## Results for films that contain selenium: band gap and mean nearest-neighbour distance

Each of the 16 films that contain selenium below is given with its band gap and mean nearest-neighbour distance. These were calculated with PBEsol in VASP 6.6.1.

| crystal | crystal structure | film | band gap (eV) | mean nearest-neighbour distance (Å) |
|---|---|---|---|---|
| KTiSe2(11-20) | R3m | 3.7 Å | 0.26 | 2.7020 |
| Si2SeO3(0001) | – | 7 Å, Se at the surface | 2.34 | 1.6963 |
| LiBiTeSe(100) | Pmn2_1 | 4.4 Å | 1.22 | 2.7512 |
| Pd4Se(001) | P-42_1c | 11.3 Å | 0.00 | 2.4447 |
| PdSeS(010) | P2_1/c | 11.5 Å | 0.00 | 2.2627 |
| Pt3Se4S2(010) | C2/m | 5.6 Å | 0.00 | 2.3855 |
| Zn5Se2S3(11-20) | R3m | 3.9 Å | 2.81 | 2.2767 |
| SnPbSeS(11-20) | R3m | 4.2 Å | 1.33 | 2.6670 |
| Ni6SiSe2(100) | I4mm | 3.5 Å | 0.00 | 2.2720 |
| TeSe(100) | C2 | 11.1 Å | 0.00 | 2.7011 |
| CdSe(110) | – | 9 Å, Se at the surface | 1.35 | 2.5901 |
| CoNiSe4(110) | P2/m | 8.7 Å | 0.00 | 2.3319 |
| MgCd2HgSe4(010) | Cm | 4.3 Å | 1.90 | 2.5446 |
| NaLiSb2Se4(010) | Cm | 8.6 Å | 0.36 | 2.6093 |
| Sn2Pb3Se4S(11-20) | R3m | 6.4 Å | 0.30 | 2.6909 |
| Te2Se(0001) | – | 12 Å, Se at the surface | 0.00 | 2.9367 |

Zn5Se2S3(11-20) and Ni6SiSe2(100) have nearly the same mean nearest-neighbour distance, 2.2767 Å and 2.2720 Å. Their band gap differs clearly, 2.81 eV against 0.00 eV. The band gap does not follow the mean nearest-neighbour distance in any clear way.